Calculated values of band gap, electron affinity and ionisation energy for films that contain sulfur

The table lists the band gap, electron affinity and ionisation energy of 9 films that contain sulfur, which we calculate with HSEsol in the unnamed plane-wave code. Before these calculations, PBEsol relaxes all crystal structures.

| crystal | crystal structure | film | band gap (eV) | electron affinity (eV) | ionisation energy (eV) |
|---|---|---|---|---|---|
| Ba6Sn3Pb3S4O14(100) | – | 9 Å, S at the surface | 1.003 | 6.3 | 7.286 |
| HgSO4(100) | Pmn2_1 | 9.8 Å | 3.069 | 5.7 | 8.726 |
| Ti3S2O4(001) | – | 7 Å, S at the surface | 2.004 | 5.6 | 7.574 |
| Zn5Se2S3(100) | C2 | 17.3 Å | 2.272 | 4.1 | 6.363 |
| Zn3Hg2S5(11-20) | R3m | 5.9 Å | 2.720 | 3.9 | 6.585 |
| Mg2Zn2CdS5(11-20) | R3m | 7.9 Å | 3.523 | 3.3 | 6.809 |
| Pb5TeSeS3(11-20) | R3m | 4.3 Å | 2.084 | 3.1 | 5.147 |
| Mg2Zn3S5(11-20) | R3m | 7.7 Å | 3.901 | 3.0 | 6.929 |
| BaSrZn2S2O2(010) | Amm2 | 3.9 Å | 3.868 | 2.0 | 5.851 |

The ionisation energy ranges from 5.147 eV for Pb5TeSeS3(11-20) to 8.726 eV for HgSO4(100). Crystals with a higher ionisation energy mostly have a larger electron affinity as well.

The tendency does not hold for Mg2Zn3S5(11-20) and Zn5Se2S3(100). Although Mg2Zn3S5(11-20) has the higher ionisation energy of the two, 6.929 eV against 6.363 eV, its electron affinity of 3.0 eV is smaller than the 4.1 eV of Zn5Se2S3(100). Averaged over the 4 crystals that contain oxygen, the ionisation energy is 7.359 eV, against 6.367 eV for the remaining crystals.